Minimum direct gaps of crystals of space group P4/mmm, calculated values

I calculated the minimum direct gaps of 13 crystals of space group P4/mmm with LDA in GPAW. The results are in the table. Structure relaxation was done earlier, with PBEsol. The mean atomic mass is not an output of the calculations but is fixed by the formula.

| crystal | mean atomic mass (u) | minimum direct gap (eV) |
|---|---|---|
| KLaMg2O4 | 36.33 | 1.2 |
| BaCaTi2O6 | 36.91 | 2.0 |
| KLaTi2O6 | 36.97 | 2.0 |
| BaZrAl2O6 | 37.85 | 2.1 |
| SrCaZr2O6 | 40.61 | 3.5 |
| Sr2ZrTiO6 | 41.03 | 2.1 |
| Ba2SrTi3O9 | 43.32 | 1.9 |
| SrCaSn2O6 | 46.11 | 2.4 |
| Ba2NbAlO6 | 49.05 | 0.7 |
| HfTiPb2O6 | 73.68 | 1.6 |
| SrHf2PbO6 | 74.78 | 3.2 |
| BaHf2PbO6 | 79.75 | 3.5 |
| CsAgPb2I6 | 141.66 | 0.7 |

Across these crystals, the mean atomic mass says little about the minimum direct gap. Of the crystals, 3 contain hafnium. Their mean minimum direct gap is 2.8 eV, that of the others 1.9 eV. Close in mean atomic mass (40.61 u for SrCaZr2O6, 41.03 u for Sr2ZrTiO6), the two differ clearly in minimum direct gap: 3.5 eV and 2.1 eV.